Let's start with the table. It has 15 crystals of space group P-3m1, and the density and Young's modulus for each come from calculations with PET-OMat-S in UPET.

```
crystal      density (g/cm³)  Young's modulus (GPa)
Ta2Nb3Mo                11.4                   69.6
HfRuN2                  11.4                  221.2
CoPtTe2                 10.6                   70.1
FeAuTe2                  9.9                   41.8
NbAl2Ru3                 8.6                  266.4
Mn3Al2Co6Sb              7.9                  255.2
In2CuAuSn4               7.6                   27.1
Fe2TeSe                  7.5                   78.1
Mn3CdTe4                 6.6                   32.3
Ti4Sn2CN                 6.4                  196.1
BaSr2Fe3O9               5.6                  200.3
Y2AlN3                   5.4                  202.0
Al6NiCu2                 4.1                  104.4
Ga2FeF9                  3.5                  132.6
Al7InP8                  3.4                   81.2
```

For Young's modulus and density, there's no clear pattern across the table.

These calculations do not settle whether the crystals can be made. Some of them have only ever existed on paper.